Calculations with CP2K at the PBE+D4 level furnish the maximum zone-centre phonon frequency without LO shift, minimum optical phonon frequency, volume per atom and minimum direct gap of the 12 crystals of three elements collected in the following table.

| crystal | structure | max. phonon at Γ, no LO shift (cm⁻¹) | min. optical phonon at Γ (cm⁻¹) | volume per atom (Å³) | minimum direct gap (eV) |
|---|---|---|---|---|---|
| NaLiC2 | Imm2 | 1865 | 175 | 15.3 | 3.77 |
| Al2AsP | R3m | 425 | 88 | 21.5 | 2.25 |
| Al2AsP | P3m1 | 423 | 86 | 21.5 | 1.98 |
| Zn3CdS4 | Amm2 | 347 | -28 | 22.1 | 1.76 |
| Al3AsP2 | Imm2 | 443 | 109 | 21.1 | 1.60 |
| GaAlP2 | P-4m2 | 457 | -131 | 20.2 | 1.58 |
| La2Se2S | P-6m2 | 326 | -76 | 34.4 | 1.42 |
| AlAgSe2 | I-42d | 360 | 16 | 24.4 | 1.18 |
| ZnSiN2 | R3m | 1006 | 164 | 10.6 | 0.92 |
| Al2SbAs | P-4m2 | 364 | 75 | 25.9 | 0.83 |
| Al2PN | Pmc2_1 | 668 | 135 | 14.6 | 0.75 |
| GaTlS2 | P-6m2 | 349 | 28 | 24.3 | 0.23 |

Of the crystals in the table, NaLiC2 has the highest maximum zone-centre phonon frequency without LO shift, at 1865 cm⁻¹, and La2Se2S the lowest, at 326 cm⁻¹. A larger volume per atom tends to go with a lower maximum zone-centre phonon frequency without LO shift in this table. Compare Al2SbAs with Zn3CdS4. With 25.9 Å³ against 22.1 Å³, Al2SbAs has a larger volume per atom, yet its maximum zone-centre phonon frequency without LO shift of 364 cm⁻¹ is higher than the 347 cm⁻¹ of Zn3CdS4.

Negative entries in the table of phonon frequencies are to be read as imaginary frequencies. Their presence shows that the structure, as given, is not stable.